## The maximum atomic spin moment and maximum gap near the Fermi level of point defects in crystals that contain oxygen

Using mTASK in VASP 6.6.1, we calculated the maximum atomic spin moment and maximum gap near the Fermi level of 13 point defects in crystals that contain oxygen, and the results are collected in the table below. Each structure had first been relaxed with r2SCAN, a separate method from that used for the calculations themselves.

```
crystal     crystal structure                      defect  max. spin moment of an atom (μB)  max. gap near the Fermi level (eV)
InCuO2                   R-3m  Zn-doped, cell of 28 atoms                              0.14                                 1.3
Mg3ZnGe2O8               R-3m  Sb-doped, cell of 28 atoms                              0.21                                 1.8
Sr3AlO4F               I4/mcm  Ge-doped, cell of 36 atoms                              0.26                                 4.4
MgO2                     Pa-3                     12.5% B                              0.33                                 2.7
Ba4Zr3O10              I4/mmm  Cs-doped, cell of 34 atoms                              0.37                                 4.2
In2O3                    R-3c                      25% Li                              0.42                                 3.3
RhBO3                    R-3c  Pt-doped, cell of 40 atoms                              0.50                                 1.3
MgO                 rock salt  Au-doped, cell of 32 atoms                              0.52                                 2.6
BiVO4                I4_1/amd                       25% W                              0.56                                 2.9
ZrO2                   Pca2_1                      25% Cd                              0.56                                 3.8
ZnO               zinc blende  Pd-doped, cell of 32 atoms                              1.22                                 1.2
WO3                    P6/mmm  Mn-doped, cell of 24 atoms                              3.08                                 0.8
MgGeO3                    R-3  Mn-doped, cell of 40 atoms                              4.65                                 3.9
```

The maximum gap near the Fermi level spans the range from 0.8 eV for Mn-doped WO3 to 4.4 eV for Ge-doped Sr3AlO4F. In this table, the maximum gap near the Fermi level does not rise or fall in any consistent way with the maximum atomic spin moment.